The following table gives calculated values for the minimum direct gap and effective hole mass of 10 crystals of four elements. The calculations were carried out in SIESTA with WC. Before these calculations were made, the structures were relaxed with PBEsol. The mean atomic mass is included for comparison. It is fixed by the formula and is not a computed result.

```
crystal    structure  minimum direct gap (eV)  mean atomic mass (u)  hole mass (mₑ)
LaScAl2O6      I-42m                      3.1                  33.4           1.018
YScAlN3         Imm2                      1.0                  33.8           0.381
Al4GaInP6       C222                      1.5                  39.9           0.296
TiGe2SnO6       P4mm                      2.5                  40.8           0.749
YScGaN3         Imm2                      1.5                  40.9           0.504
Y2GaInO6       P-6m2                      2.6                  45.8           1.148
Ba2ScNbO6       Amm2                      1.5                  50.9           1.633
TaNbIn2O8         P2                      3.5                  52.6           1.971
LaIn2SbO6      P-3m1                      2.2                  58.6           1.605
SrSn2PbO6      I-42m                      1.8                  62.8           1.361
```

Broadly speaking, the mean atomic mass increases with the effective hole mass in this set, so that a larger effective hole mass generally means a higher mean atomic mass. Not every crystal fits this picture. For LaScAl2O6 the effective hole mass is 1.018 mₑ, which is larger than the 0.296 mₑ of Al4GaInP6, but for Al4GaInP6 the mean atomic mass is 39.9 u, and that of LaScAl2O6, 33.4 u, is lower. Averaged over the 7 crystals that contain oxygen, the effective hole mass comes to 1.355 mₑ, compared with 0.394 mₑ for the others. Among these crystals, the effective hole mass is largest for TaNbIn2O8 and smallest for Al4GaInP6, with values of 1.971 mₑ and 0.296 mₑ respectively. Not every crystal in this list is known to be makeable. Calculations of this kind cannot decide that, and some of these crystals exist only on paper.